## Calculated volume per atom, band gap, effective electron mass and density for crystals that contain gold

For this part of the report, 7 crystals that contain gold were calculated with PBEsol in Quantum ESPRESSO, and their volume per atom, band gap, effective electron mass and density are given in the table.

| crystal | structure | volume per atom (Å³) | band gap (eV) | electron mass (mₑ) | density (g/cm³) |
|---|---|---|---|---|---|
| Cs3AuSe | P6_3/mmc | 52.45 | 1.8 | 0.56 | 4.272 |
| Sr2LiAuO4 | P4/mmm | 13.66 | 1.3 | 1.05 | 6.735 |
| RbAuH2S2 | Pm | 21.20 | 1.1 | 0.23 | 4.550 |
| LiAu3O2 | R-3m | 15.84 | 0.9 | 0.78 | 11.007 |
| Cs5RbAu2Ge8 | Pm | 34.55 | 0.9 | 1.01 | 5.182 |
| AuBiO3 | Ama2 | 14.67 | 0.8 | 1.11 | 10.274 |
| Cs3Rb3Au2Ge8 | Pmm2 | 33.76 | 0.8 | 0.55 | 5.012 |

Crystals with a higher density tended to have a larger effective electron mass as well. The trend was broken by LiAu3O2 and Sr2LiAuO4: although the density of LiAu3O2 (11.007 g/cm³) was higher than that of Sr2LiAuO4 (6.735 g/cm³), its effective electron mass (0.78 mₑ) was smaller than that of Sr2LiAuO4 (1.05 mₑ). For the 3 crystals that contain oxygen, the mean effective electron mass came to 0.98 mₑ, compared with 0.59 mₑ for all the others. At the top end, the effective electron mass of AuBiO3 was 1.11 mₑ. At the bottom end was RbAuH2S2, with an effective electron mass of 0.23 mₑ.